# Computed mean nearest-neighbour distance and minimum direct gap in crystals of space group R-3m

For 10 crystals of space group R-3m, the mean nearest-neighbour distance and minimum direct gap were calculated with optB88-vdW, using VASP. The values are collected below. The mean atomic mass is read off the formula, so it does not depend on the calculations.

```
crystal   mean atomic mass (u)  mean nearest-neighbour distance (Å)  minimum direct gap (eV)
BS                       21.44                                 1.83                    3.225
BSe                      44.89                                 1.90                    2.979
GaAgO2                   52.40                                 2.04                    1.752
LaAgO2                   69.69                                 2.15                    3.178
ScGaN2                   35.67                                 2.18                    2.708
AlSiSe                   44.68                                 2.43                    1.461
Bi2S3                   102.83                                 2.81                    0.624
Sb2TeSe2                105.81                                 2.92                    0.216
Bi2Se3                  130.97                                 2.93                    0.228
GeBi2Te4                143.00                                 3.07                    0.587
```

The mean nearest-neighbour distance is largest for GeBi2Te4 (3.07 Å) and smallest for BS (1.83 Å). Crystals with a larger mean nearest-neighbour distance mostly have a smaller minimum direct gap, though not in every case. Compare GeBi2Te4 and Sb2TeSe2: the mean nearest-neighbour distance is 3.07 Å for GeBi2Te4 and 2.92 Å for Sb2TeSe2, while the minimum direct gap is 0.587 eV and 0.216 eV. So here the larger mean nearest-neighbour distance goes with the larger minimum direct gap.